Calculated elastic constant C44 and minimum optical phonon frequency are given for 6 crystals of space group P-6m2 that contain antimony. The calculations were done with r2SCAN in the unnamed plane-wave code.

| crystal | C44 (GPa) | min. optical phonon at Γ (cm⁻¹) |
|---|---|---|
| Mo2SbP | 147.93 | 166.8 |
| Mo2SbAs | 142.39 | 155.3 |
| InCu2Sb | 48.46 | 105.7 |
| LaPtSb | 35.08 | -38.6 |
| K2ZnCdSb2 | 11.73 | 29.9 |
| Na6BiSb | 8.85 | 43.3 |

The elastic constant C44 and the minimum optical phonon frequency tend to rise together. A higher elastic constant C44 is mostly found with a higher minimum optical phonon frequency. LaPtSb is an exception. Its elastic constant C44 is higher than that of Na6BiSb (35.08 GPa against 8.85 GPa). Yet its minimum optical phonon frequency, -38.6 cm⁻¹, is lower than that of Na6BiSb, 43.3 cm⁻¹. Negative values in the table stand for imaginary frequencies. Where such a value appears, the structure is not stable in the form given.